This table covers 17 crystals that contain silicon. For each crystal it gives formation energy and mean nearest-neighbour distance, as calculated with PET-OMat-S+D3(BJ) in UPET.

```
crystal        structure  formation energy (eV/atom)  mean nearest-neighbour distance (Å)
Si3GeSn2C4            P1                       0.296                                2.007
Ru2Si3             P-4c2                      −0.645                                2.318
TiSi5N8              I-4                      −1.178                                1.751
SiGe5N8              I-4                      −0.336                                1.809
HfSi2C3           Cmc2_1                      −0.224                                1.925
AgSi2P3             Imm2                      −0.110                                2.261
SiGeSnN4              Cm                      −0.276                                1.904
SiSnC2            P6_3mc                       0.356                                1.950
Si2GeN4           spinel                      −0.895                                1.873
SrCa2MgSi2        Pmc2_1                      −0.411                                2.906
Si3N4             P6_3/m                      −1.278                                1.734
SiS2                Pa-3                      −0.367                                2.321
ZrHfSi2S2           Imma                      −1.360                                2.577
MgCdCu4Si2Se8         Pm                      −0.410                                2.357
HfSi4GeN8             Pm                      −1.042                                1.764
CsRbSiI5Br          Imm2                      −1.183                                2.910
Si3Ge3N8              Pm                      −0.725                                1.763
```

Across this table, knowing the mean nearest-neighbour distance of a crystal says little about its formation energy.